### Table: volume per atom and density of crystals of space group Cmcm

We look at 16 crystals of space group Cmcm. Their volume per atom and density were calculated with PBEsol. The code was VASP 6.6.1. The mean atomic mass does not depend on the method. It follows from the formula.

| crystal | volume per atom (Å³) | mean atomic mass (u) | density (g/cm³) |
|---|---|---|---|
| MgSi | 18.5 | 26 | 2.35 |
| LaRh | 22.6 | 121 | 8.88 |
| InCl | 27.4 | 75 | 4.55 |
| LiH | 8.6 | 4 | 0.77 |
| ScAl | 19.7 | 36 | 3.04 |
| NiGe | 12.8 | 66 | 8.50 |
| CaSe | 25.3 | 60 | 3.91 |
| SrO | 19.9 | 52 | 4.32 |
| Rb | 86.5 | 85 | 1.64 |
| SrSi | 26.8 | 58 | 3.58 |
| CdS | 21.8 | 72 | 5.51 |
| AlO2 | 8.6 | 20 | 3.81 |
| TiB | 10.4 | 29 | 4.69 |
| AgBiSCl2 | 23.3 | 84 | 5.99 |
| Be | 7.9 | 9 | 1.90 |
| Si | 21.6 | 28 | 2.16 |

The largest volume per atom in the table belongs to Rb. The smallest belongs to Be. Volume per atom and mean atomic mass tend to go together. Where the volume per atom is larger, the mean atomic mass is usually higher too. Si and NiGe are one exception. The volume per atom of Si is larger (21.6 Å³ against 12.8 Å³). But its mean atomic mass is lower (28 u against 66 u). InCl versus LaRh is likewise an exception. Volume per atom: 27.4 Å³ for InCl, 22.6 Å³ for LaRh. So InCl has the larger volume per atom. Mean atomic mass: 75 u for InCl, 121 u for LaRh. So its mean atomic mass is lower.